### Computed density and mean nearest-neighbour distance, crystals that contain zinc

The table lists the density and mean nearest-neighbour distance of 14 crystals that contain zinc, calculated with SevenNet-0 in SevenNet.

```
crystal             density (g/cm³)  mean nearest-neighbour distance (Å)
ZnWO4 (P2/c)                   7.50                               1.9194
Mg3ZnO4 (R-3m)                 4.29                               2.1294
Li3Zn2 (R-3m)                  3.31                               2.5871
ZnGa4CdO8 (C2/m)               6.13                               1.9586
TaMnZnAl9 (P-6m2)              4.61                               2.6372
ZnCdTeSe (Pmm2)                5.38                               2.6111
Sc4ZnCdO8 (F-43m)              4.47                               2.1075
MgZn5Cd2O8 (P3m1)              5.43                               2.0333
ZnPt3SO5 (Pm)                  9.85                               2.0446
Na3LiZn2S4 (Imm2)              2.76                               2.4951
ZnSe (zinc blende)             5.07                               2.4858
ZnSnN2 (Pna2_1)                6.27                               2.0798
ZnS (P3m1)                     4.00                               2.3599
Zn5CuO6 (P3m1)                 5.47                               1.9951
```

Crystals with a larger mean nearest-neighbour distance mostly have a lower density. The tendency does not hold for ZnCdTeSe against Mg3ZnO4. With a mean nearest-neighbour distance of 2.6111 Å against 2.1294 Å, ZnCdTeSe still has a density of 5.38 g/cm³, which is higher than the 4.29 g/cm³ of Mg3ZnO4. Likewise, TaMnZnAl9 has a larger mean nearest-neighbour distance than Na3LiZn2S4, 2.6372 Å compared with 2.4951 Å, and still its density is higher, 4.61 g/cm³ compared with 2.76 g/cm³.

Whether all these crystals can be made is not shown by such calculations, and some of them exist only on paper.